This page collects the calculated longitudinal speed of sound, volume per atom and minimum optical phonon frequency of 16 crystals that contain scandium, obtained with r2SCAN in the unnamed plane-wave code.

<table>
<tr><th>crystal</th><th>structure</th><th>longitudinal speed of sound (km/s)</th><th>volume per atom (Å³)</th><th>min. optical phonon at Γ (cm⁻¹)</th></tr>
<tr><td>ScInTe2</td><td>R-3m</td><td>3.402</td><td>30.84</td><td>49</td></tr>
<tr><td>La3ScGe3</td><td>P-6m2</td><td>4.186</td><td>28.95</td><td>69</td></tr>
<tr><td>ScTe</td><td>NiAs type</td><td>4.584</td><td>25.66</td><td>119</td></tr>
<tr><td>NaScZn4As4</td><td>P2/m</td><td>4.773</td><td>19.50</td><td>65</td></tr>
<tr><td>LiSc2Rh</td><td>Heusler</td><td>5.178</td><td>17.52</td><td>147</td></tr>
<tr><td>ScAl3</td><td>Cu3Au type</td><td>8.039</td><td>17.05</td><td>243</td></tr>
<tr><td>ScAlIn2N4</td><td>P-42m</td><td>6.697</td><td>13.84</td><td>122</td></tr>
<tr><td>YScN2</td><td>P4/mmm</td><td>8.575</td><td>13.13</td><td>-136</td></tr>
<tr><td>YSc2N3</td><td>P-3m1</td><td>8.928</td><td>12.45</td><td>149</td></tr>
<tr><td>ScGa2N3</td><td>Imm2</td><td>7.249</td><td>12.35</td><td>170</td></tr>
<tr><td>LaSc2AlO6</td><td>R3</td><td>7.385</td><td>11.99</td><td>80</td></tr>
<tr><td>ScAlGa2N4</td><td>P-42m</td><td>7.883</td><td>11.86</td><td>190</td></tr>
<tr><td>Sc3InN4</td><td>Pm-3m</td><td>8.576</td><td>11.72</td><td>166</td></tr>
<tr><td>ScNbO4</td><td>P2/c</td><td>7.542</td><td>11.64</td><td>140</td></tr>
<tr><td>Sc3HfN4</td><td>Pm-3m</td><td>8.443</td><td>11.36</td><td>198</td></tr>
<tr><td>ScAlGa2O6</td><td>R3</td><td>8.252</td><td>9.80</td><td>190</td></tr>
</table>

Where the volume per atom is larger, the longitudinal speed of sound is usually lower. YScN2 and ScNbO4 are an exception. With 13.13 Å³ against 11.64 Å³, YScN2 has the larger volume per atom, yet its longitudinal speed of sound of 8.575 km/s is higher than the 7.542 km/s of ScNbO4. YSc2N3 has the highest longitudinal speed of sound in the table, 8.928 km/s, and ScInTe2 the lowest longitudinal speed of sound, 3.402 km/s. Of the crystals, 7 contain nitrogen. Their mean longitudinal speed of sound is 8.050 km/s, against 5.927 km/s for the others.

In this table a negative frequency denotes an imaginary mode. Its presence means the structure is unstable as given.